### Band gaps of crystals of space group Cm that contain tellurium

The band gaps listed here for 6 crystals of space group Cm that contain tellurium are calculated values. We obtained them with rSCAN in VASP 6.6.1. All crystal structures were first relaxed with PBE, and the calculations were then done on those structures. The mean atomic mass in the table is not a result of the calculations. It follows directly from the formula.

```
crystal,mean atomic mass (u),band gap (eV)
GeSnTeS,87.75,0.568
MgZn5Te6,93.07,1.657
Sc2Ge2Te5,97.02,0.886
Cd4HgTe3S2,109.71,0.461
Ge2Sb2Te5,114.09,0.000
Ge2Bi2Te5,133.47,0.282
```

MgZn5Te6 has the largest band gap in the table, at 1.657 eV. The smallest band gap belongs to Ge2Sb2Te5, at 0.000 eV. As a rule, the mean atomic mass is lower where the band gap is larger. This is a tendency, not a strict law. Compare MgZn5Te6 with GeSnTeS. Although MgZn5Te6 has the larger band gap (1.657 eV, against 0.568 eV), its mean atomic mass of 93.07 u is higher than the 87.75 u of GeSnTeS.